The maximum zone-centre phonon frequency without LO shift, bulk modulus and elastic constant C11 shown for the following 8 crystals of two elements were obtained by calculation, with SevenNet-0 as the method and SevenNet 0.13.0 as the code.

| crystal | max. phonon at Γ, no LO shift (cm⁻¹) | bulk modulus (GPa) | C11 (GPa) |
|---|---|---|---|
| LiMg (CsCl type) | 283.7 | 27.9 | 33.38 |
| SiGe9 (R3m) | 315.5 | 49.2 | 71.32 |
| Si5Sn3 (R3m) | 414.1 | 58.8 | 86.38 |
| Ag5Hg4 (I4/mmm) | 101.5 | 62.2 | 66.87 |
| TiMo (CsCl type) | 154.2 | 192.5 | 250.07 |
| Ta6Nb (R-3) | 128.7 | 193.5 | 207.51 |
| NbN (WC type) | 575.6 | 316.4 | 472.79 |
| CoW (WC type) | 220.6 | 348.6 | 428.78 |

At 472.79 GPa, the elastic constant C11 of NbN is the highest in the set. At the other end is LiMg, with 33.38 GPa. Crystals with a higher bulk modulus tend to have a higher elastic constant C11 as well. For Ag5Hg4 and SiGe9, the relation is reversed. The bulk modulus of Ag5Hg4 is higher (62.2 GPa against 49.2 GPa), but its elastic constant C11 is lower (66.87 GPa against 71.32 GPa).